Formation energy, density and volume per atom of crystals of space group Pmmn

For 7 crystals of space group Pmmn, we calculated the formation energy, density and volume per atom with PBEsol in VASP 6.6.1, and the results are gathered in the table below. Unlike the other columns, the mean atomic mass needs no calculation of the crystal. The formula fixes it.

```
crystal   formation energy (eV/atom)  density (g/cm³)  volume per atom (Å³)  mean atomic mass (u)
AlNi                         -0.6164             5.99                 11.88                    43
V2O5                         -2.3439             3.45                 12.49                    26
HfTiGe2                      -0.5384             9.12                 16.91                    93
LiCuAsCl                     -0.7124             4.00                 18.75                    45
LiAuAsCl                     -0.7118             6.64                 19.64                    79
LiAgAsCl                     -0.6519             4.75                 19.68                    56
GaInSb2                       0.1165             5.98                 29.71                   107
```

The largest volume per atom in the table belongs to GaInSb2 (29.71 Å³). The smallest volume per atom belongs to AlNi (11.88 Å³). There is a general tendency for the volume per atom to be larger in crystals whose mean atomic mass is higher. Not every pair follows this. Although HfTiGe2 has a higher mean atomic mass than LiAgAsCl (93 u against 56 u), its volume per atom is smaller (16.91 Å³ against 19.68 Å³).